Here are 10 crystals that contain barium with their density, shear modulus and bulk modulus. These values come from MACE-MPA-0 calculations run in MACE 0.3.16.

```
crystal              structure  density (g/cm³)  shear modulus (GPa)  bulk modulus (GPa)
Ba2LaNbCu2O8            P4/mmm              6.4                59.28              117.74
BaTiO3        cubic perovskite              5.9               104.83              172.38
Ba2SrO3                   Cmcm              5.6                30.71               67.42
Ba2SrZrSn2O9              P3m1              6.3                82.31              137.11
BaZr2SnO6                 Cmcm              5.8                72.73              130.31
Ba10Al10InSb              Pmm2              4.4                18.13               30.20
BaHfS2                     R3m              5.1                 7.09               50.23
Ba2NbAlO6               P4/mmm              6.1                92.07              143.90
BaCu2B2O6               I4/mcm              3.9                22.25               55.63
Ba6AlGaO10               I-42m              5.6                19.14               64.82
```

There is a general tendency for the density to be higher when the bulk modulus is higher, but it is a tendency, not a strict rule. For BaTiO3 and Ba2LaNbCu2O8, the bulk modulus is 172.38 GPa and 117.74 GPa, and the density is 5.9 g/cm³ and 6.4 g/cm³. Here the crystal with the higher bulk modulus has the lower density, against the tendency.